This table covers 7 crystals that contain lanthanum. The band gap, density and volume per atom shown for each were computed with r2SCAN+rVV10, and the runs were done in the unnamed code.

| crystal | structure | band gap (eV) | density (g/cm³) | volume per atom (Å³) |
|---|---|---|---|---|
| La2O3 | R-3c | 4.14 | 6.2 | 17.4 |
| LaIr3Ge2 | P6/mmm | 0.00 | 13.6 | 17.5 |
| LaPd5 | P6/mmm | 0.00 | 10.2 | 18.2 |
| La4TeSO4 | Cmmm | 2.79 | 6.2 | 20.9 |
| LaNiBi | half-Heusler | 0.50 | 9.1 | 24.7 |
| LaYI2O2 | Imma | 4.02 | 5.7 | 25.1 |
| AcLa | P4/mmm | 0.00 | 7.6 | 40.0 |

The density is highest for LaIr3Ge2, with 13.6 g/cm³, and lowest for LaYI2O2, with 5.7 g/cm³. The density and the band gap tend to move in opposite directions, so a higher density usually comes with a smaller band gap. Compare La2O3 and LaYI2O2. The density is higher for La2O3 (6.2 g/cm³ against 5.7 g/cm³), but the band gap of La2O3 is larger (4.14 eV against 4.02 eV), contrary to the trend.